The rows hold 8 crystals that contain lutetium. Their net spin moments per atom are calculated values, obtained with PBE in VASP. Before these calculations, each structure was relaxed with PBEsol. Unlike the other values, mean atomic mass is taken directly from the formula.

| crystal | structure | net moment per atom (μB) | mean atomic mass (u) |
|---|---|---|---|
| LuScFe4O8 | C2/m | 1.29 | 40.8 |
| LuFe6Si3Ge3 | P-6m2 | 0.52 | 62.5 |
| LuCrGe2 | Cmcm | 0.45 | 93.1 |
| LuVO3 | Imma | 0.40 | 54.8 |
| LuCrAsS | P4/nmm | 0.00 | 83.5 |
| LuVAg | I4mm | 0.00 | 111.3 |
| LuVIn | Fmm2 | 0.00 | 113.6 |
| LuVCd | Fmm2 | 0.00 | 112.8 |

Crystals with a higher mean atomic mass tend to have a smaller net spin moment per atom. Compare LuFe6Si3Ge3 with LuVO3. The mean atomic mass is 62.5 u for LuFe6Si3Ge3 and 54.8 u for LuVO3. The net spin moment per atom is 0.52 μB and 0.40 μB. So LuFe6Si3Ge3 has the higher mean atomic mass and yet the larger net spin moment per atom. Of the crystals, 4 contain vanadium. Their mean net spin moment per atom is 0.10 μB, against 0.57 μB for the others.